## Computed values for point defects in crystals that contain silicon: change in volume per atom and distance to the site's neighbours

Calculations with MACE-MPA-0 in MACE give the change in volume per atom and distance to the site's neighbours of the 18 point defects in crystals that contain silicon listed in the table below.

| crystal | crystal structure | defect | change in volume (%) | mean distance to neighbours (Å) |
|---|---|---|---|---|
| Ti3NbSi8 | Amm2 | 6.25% As | 0.8 | 2.64 |
| SiGe | Cm | 20% As | -0.4 | 2.46 |
| BaSi2 | Pnma | 6.25% Cl | 1.5 | 3.14 |
| ThCu2Si2 | I4/mmm | La-doped, cell of 25 atoms | 0.5 | 3.20 |
| MoSiGe | Cmcm | 8.33% W | -0.1 | 2.68 |
| SnGeSiC | R3m | As-doped, cell of 28 atoms | -1.4 | 2.18 |
| CoSi | P2_13 | Pt-doped, cell of 32 atoms | 2.2 | 2.61 |
| Si3GeC4 | P3m1 | 16.7% In | 5.7 | 2.17 |
| TiSi3O8 | P2/m | 6.25% N | 1.2 | 1.79 |
| TiSi2 | Fddd | 6.25% Mg | 0.6 | 2.75 |
| SiSn | Pmma | 12.5% Sb | 3.9 | 2.74 |
| SiGe3 | P3m1 | Sb-doped, cell of 48 atoms | 0.9 | 2.63 |
| ZrSiC2 | P3m1 | 16.7% V | -3.1 | 1.98 |
| Si5Ge7 | P3m1 | 5% P | -0.4 | 2.43 |
| Si5Sn | P3m1 | B-doped, cell of 24 atoms | -4.1 | 2.19 |
| Si3Ge3N8 | Pm | Bi-doped, cell of 28 atoms | 4.6 | 2.12 |
| Ti3Co3SiGe2 | P-6 | As-doped, cell of 27 atoms | -0.3 | 2.55 |
| HfTi3Si4 | Pm | 25% Ge | 1.9 | 2.65 |

In this set of crystals, knowing the change in volume per atom tells us little about the distance to the site's neighbours. The two show no clear connection. The largest change in volume per atom in the table belongs to Si3GeC4 with 16.7% In (5.7 %), the smallest to B-doped Si5Sn (-4.1 %).